### Mean nearest-neighbour distance and surface energy for a set of films that contain platinum

Calculations with PET-OMAD-S in UPET 0.3.1 were carried out for 7 films that contain platinum. The table gives the resulting mean nearest-neighbour distance and surface energy.

| crystal | crystal structure | film | mean nearest-neighbour distance (Å) | surface energy (J/m²) |
|---|---|---|---|---|
| AgPtBi2(10-10) | P-3m1 | 11.5 Å | 2.7856 | 0.63 |
| LiCdPtSn(110) | F-43m | 4.6 Å | 2.7521 | 0.76 |
| CaGaPt(010) | Pnma | 8.8 Å | 2.6404 | 0.96 |
| PtRuSiGe(100) | P2_1 | 9.6 Å | 2.4697 | 1.01 |
| Al2PtRh(110) | P4/mmm | 8.8 Å | 2.5324 | 1.29 |
| HfPtGe2(100) | Pmn2_1 | 3.9 Å | 2.5132 | 1.31 |
| Pt4SiGe(010) | C2/m | 6.0 Å | 2.4139 | 1.64 |

In most cases, a crystal with a higher surface energy has a smaller mean nearest-neighbour distance. Al2PtRh(110) and PtRuSiGe(100) run against this tendency. Al2PtRh(110) has the higher surface energy of the two (1.29 J/m² against 1.01 J/m²), yet its mean nearest-neighbour distance is larger (2.5324 Å against 2.4697 Å).